### Crystals that contain aluminium: calculated minimum optical phonon frequency, Debye temperature and bulk modulus

We calculated the minimum optical phonon frequency, Debye temperature and bulk modulus of 13 crystals that contain aluminium with PET-OMat-S+D3(BJ), using UPET, and collect the results in the table below.

| crystal | structure | min. optical phonon at Γ (cm⁻¹) | elastic Debye temperature (K) | bulk modulus (GPa) |
|---|---|---|---|---|
| ScAlGaN3 | Imm2 | 138 | 795 | 233.13 |
| Al6TeO12 | R-3 | 228 | 791 | 218.84 |
| Sc2AlN3 | I4/mmm | 120 | 940 | 216.00 |
| ScAlIn2N4 | R3m | 102 | 617 | 193.93 |
| ScAlInN3 | P2_1 | 124 | 510 | 152.43 |
| AlGa2In3N6 | P3m1 | 51 | 477 | 148.51 |
| Al5AsP4 | Imm2 | 86 | 494 | 84.66 |
| Al2GaAsP2 | I-4m2 | 91 | 435 | 80.62 |
| AlGa2SbP2 | Cm | 70 | 359 | 70.20 |
| AlGa2As3 | Cm | 56 | 339 | 68.74 |
| Al3SbAs2 | P3m1 | 50 | 337 | 65.30 |
| Al5Sb3Te3 | Pmm2 | 35 | 236 | 39.08 |
| Al2PBrCl2 | P2/m | 26 | 205 | 14.39 |

In general, the Debye temperature increases with the bulk modulus, so that a higher bulk modulus mostly goes along with a higher Debye temperature. For ScAlGaN3 and Sc2AlN3 the trend is reversed: ScAlGaN3 has the higher bulk modulus of the two (233.13 GPa against 216.00 GPa), while its Debye temperature is lower (795 K against 940 K).

It should be kept in mind that such calculations do not establish whether every one of these crystals can be synthesised, and several exist only on paper.